Survey of volume per atom, Fermi velocity and maximum zone-centre phonon frequency without LO shift across crystals that contain ruthenium

Calculations with vdW-DF-cx in VASP give the volume per atom, Fermi velocity and maximum zone-centre phonon frequency without LO shift of 6 crystals that contain ruthenium. The table collects the results.

| crystal | volume per atom (Å³) | mean Fermi velocity (×10⁵ m/s) | max. phonon at Γ, no LO shift (cm⁻¹) |
|---|---|---|---|
| ZrRu (CsCl type) | 16.97 | 6.3 | 193.04 |
| RuMo (WC type) | 14.35 | 5.1 | 168.24 |
| AlRu (CsCl type) | 13.27 | 5.6 | 320.87 |
| GaRu (CsCl type) | 13.42 | 4.9 | 222.40 |
| TaRu (CsCl type) | 15.56 | 3.1 | 146.09 |
| AlGaRu2 (P4/mmm) | 13.35 | 4.5 | 327.22 |

The volume per atom spans a range from 13.27 Å³ for AlRu to 16.97 Å³ for ZrRu. An inverse trend is visible. Crystals with a larger volume per atom mostly show a lower maximum zone-centre phonon frequency without LO shift. ZrRu is an exception. Its volume per atom is larger than that of RuMo (16.97 Å³ against 14.35 Å³). Yet its maximum zone-centre phonon frequency without LO shift, 193.04 cm⁻¹, is higher than that of RuMo, 168.24 cm⁻¹.